Films that contain indium: band gap, ionisation energy and electron affinity

The table lists band gap, ionisation energy and electron affinity for 10 films that contain indium. All values were calculated with PBE+D3 in CP2K 2026.2. The crystal structures were relaxed beforehand with PBEsol.

```
crystal            crystal structure    film  band gap (eV)  ionisation energy (eV)  electron affinity (eV)
InCu3O2(0001)                   R-3m  13.0 Å           0.25                    4.32                   4.073
GaIn2As3(100)                   Imm2   6.3 Å           0.35                    4.88                   4.530
GaIn4As3P2(11-20)                R3m   6.3 Å           0.46                    5.03                   4.569
InAs(110)                zinc blende  10.8 Å           0.67                    4.82                   4.148
Al2GaIn3N6(010)                   Cm  14.9 Å           0.77                    5.11                   4.342
AlIn2Sb3(100)                  I-4m2   4.5 Å           1.05                    4.82                   3.764
GaIn4As2P3(11-20)                R3m   8.3 Å           1.19                    5.10                   3.909
Al4InP5(11-20)                   R3m   7.8 Å           1.39                    5.73                   4.339
GaInO3(0001)                     R-3   9.4 Å           1.94                    6.47                   4.535
Al2InP3(11-20)                  P3m1   4.0 Å           2.19                    6.08                   3.889
```

- On the whole, ionisation energy follows band gap: where the band gap is larger, the ionisation energy tends to be higher.
- The trend does not hold for AlIn2Sb3(100) and GaIn4As3P2(11-20). Although the band gap of AlIn2Sb3(100) is larger (1.05 eV versus 0.46 eV), its ionisation energy is lower (4.82 eV versus 5.03 eV).
- The highest ionisation energy in the table belongs to GaInO3(0001), at 6.47 eV, and the lowest to InCu3O2(0001), at 4.32 eV.